**The net spin moments per atom of crystals of four elements from calculation**

Here we turn to 9 crystals of four elements. Their net spin moments per atom, as listed in the table, come from calculations with r2SCAN performed in the unnamed code. Geometries were taken from an earlier relaxation with LDA. As for the mean atomic mass, it follows from the formula alone and is not a product of the calculations.

```
crystal      structure  net moment per atom (μB)  mean atomic mass (u)
RbVNiO6           Imma                     0.069                 32.34
Nb2VWO8           P2/m                     0.224                 45.72
TiTa2VO8            Cm                     0.216                 49.06
KTiSeS            Pmm2                     0.250                 49.50
Sr3MgIrO6         R-3c                     0.091                 52.31
Ba2SrCo3O6          C2                     0.750                 52.92
CsTiTeSe          Pmm2                     0.250                 96.84
Fe2CoNi5Pt4       Pmm2                     1.155                103.70
Fe2Ni5PdPt4       Pmm2                     0.996                107.66
```

The table shows a general tendency for the mean atomic mass to rise with the net spin moment per atom, even if individual crystals depart from it. A comparison of Nb2VWO8 with Sr3MgIrO6 runs the other way. With 0.224 μB against 0.091 μB, the net spin moment per atom of Nb2VWO8 is larger, while its mean atomic mass, 45.72 u against 52.31 u, is lower. A mean net spin moment per atom of 0.740 μB holds for the 3 crystals that contain nickel, and one of 0.297 μB for all other entries.